The table lists the volume per atom, net spin moment per atom outside the frozen 4f shells and formation energy of 10 crystals of space group Cmc2_1 that contain oxygen, calculated with PBE+U in VASP 6.6.1. The column of mean atomic masses follows from the formulas and requires no calculation of the crystals.

```
crystal     volume per atom (Å³)  mean atomic mass (u)  net moment per atom, without frozen 4f (μB)  formation energy (eV/atom)
Nd2EuTa2O9                 14.38                 67.60                                        0.000                       −3.59
LaTbFeO4                   13.87                 59.67                                        0.000                       −3.12
SrErMn4O7                  14.89                 45.12                                        0.048                       −2.48
SrHoMn4O7                  14.96                 44.95                                        0.048                       −2.47
BaHoCo4O7                  13.96                 50.00                                        0.077                       −2.12
PrSm2NiO6                  14.78                 59.63                                        0.300                       −3.10
Sm3FeO6                    14.63                 60.29                                        0.500                       −3.35
GdHo2AlO6                  13.38                 61.01                                        0.700                       −3.85
NdGd2AlO6                  14.29                 58.17                                        1.400                       −3.76
PrEu2AlO5                  16.25                 61.31                                        1.556                       −3.38
```

- A higher formation energy is mostly accompanied by a lower mean atomic mass in this table.
- Compared with NdGd2AlO6, Sm3FeO6 has a higher formation energy (−3.35 eV/atom against −3.76 eV/atom) and nevertheless a higher mean atomic mass (60.29 u against 58.17 u).
- Nd2EuTa2O9 and GdHo2AlO6 also depart from the trend. Nd2EuTa2O9 has the higher formation energy (−3.59 eV/atom against −3.85 eV/atom) but the higher mean atomic mass (67.60 u against 61.01 u).
- Of the crystals in the table, BaHoCo4O7 has the highest formation energy (−2.12 eV/atom) and GdHo2AlO6 the lowest formation energy (−3.85 eV/atom).
- The 3 crystals that contain aluminium have a mean formation energy of −3.66 eV/atom, compared with −2.89 eV/atom for the others.